# The gap between filled and empty levels and substitution energy of manganese-doped crystals

For 10 manganese-doped crystals, the table gives the gap between filled and empty levels and substitution energy as calculated with PBE in VASP 6.6.1.

```
crystal     crystal structure                                                               defect  gap between filled and empty levels (eV)  substitution energy (eV)
FeS2                     Pa-3                                           Mn-doped, cell of 24 atoms                                     0.274                      0.24
MgZn3O4                  Amm2                                           Mn-doped, cell of 32 atoms                                     0.027                      0.24
Cd3SeS2                  P3m1                                           Mn-doped, cell of 36 atoms                                     0.258                      0.29
ZnCd2S3                  P3m1                                           Mn-doped, cell of 24 atoms                                     0.964                      0.34
Mg2ZnCdS4               I-42m  Mn-doped, +1.2% biaxial strain in the (001) plane, cell of 32 atoms                                     1.623                      0.41
Ga2NiS4                     –                                    Mn-doped, sheet, cell of 28 atoms                                     0.000                      0.43
RuP2                     Pnnm                                           Mn-doped, cell of 24 atoms                                     0.000                      0.65
SiGe                    P-6m2                                           Mn-doped, cell of 36 atoms                                     0.000                      1.72
Al3Ga2InN6                 P1                                           Mn-doped, cell of 36 atoms                                     0.113                      3.41
ScBiO3                    R3c                                           Mn-doped, cell of 30 atoms                                     1.011                      4.94
```

No clear relation between gap between filled and empty levels and substitution energy emerges from the table. A mean gap between filled and empty levels of 0.948 eV holds for the 3 crystals that contain cadmium, and one of 0.204 eV for the others. Defect energies are given for neutral defects, with atoms exchanged with the pure elements.